**Crystals that contain scandium: band gaps**

This table holds calculated band gaps for 12 crystals that contain scandium. The method was LAK, and the program was VASP. Structures come from an earlier relaxation with LDA. The column of mean atomic mass needs no calculation. The formula fixes it.

```json
[
  {"crystal": "RbScCuN2", "structure": "P-4m2", "band gap (eV)": 0.00, "mean atomic mass (u)": 44.4},
  {"crystal": "YScN2", "structure": "C2/m", "band gap (eV)": 0.61, "mean atomic mass (u)": 40.5},
  {"crystal": "SrSc2TiO6", "structure": "R3", "band gap (eV)": 4.12, "mean atomic mass (u)": 32.1},
  {"crystal": "Sc2AlN3", "structure": "Cmcm", "band gap (eV)": 1.03, "mean atomic mass (u)": 26.5},
  {"crystal": "MgSc7", "structure": "P-6m2", "band gap (eV)": 0.00, "mean atomic mass (u)": 42.4},
  {"crystal": "Sc6InN7", "structure": "Immm", "band gap (eV)": 0.97, "mean atomic mass (u)": 34.5},
  {"crystal": "La2ScNb", "structure": "Pmm2", "band gap (eV)": 0.00, "mean atomic mass (u)": 103.9},
  {"crystal": "YScAl2O6", "structure": "I-42m", "band gap (eV)": 3.65, "mean atomic mass (u)": 28.4},
  {"crystal": "Lu2ScNb", "structure": "Pmm2", "band gap (eV)": 0.00, "mean atomic mass (u)": 122.0},
  {"crystal": "ScIn3O6", "structure": "R3", "band gap (eV)": 3.23, "mean atomic mass (u)": 48.5},
  {"crystal": "Sc4InN5", "structure": "R-3m", "band gap (eV)": 1.04, "mean atomic mass (u)": 36.5},
  {"crystal": "LuScAl2O6", "structure": "I-42m", "band gap (eV)": 3.64, "mean atomic mass (u)": 37.0}
]
```

A higher mean atomic mass usually goes with a smaller band gap in this table. ScIn3O6 goes against this. Its mean atomic mass is higher than that of YScN2 (48.5 u against 40.5 u). Yet its band gap is larger (3.23 eV against 0.61 eV). Sc4InN5 and LuScAl2O6 have nearly the same mean atomic mass, 36.5 u and 37.0 u. Their band gap differs clearly: 1.04 eV against 3.64 eV. Among the 4 crystals that contain oxygen, the mean band gap is 3.66 eV. Among the others it is 0.46 eV.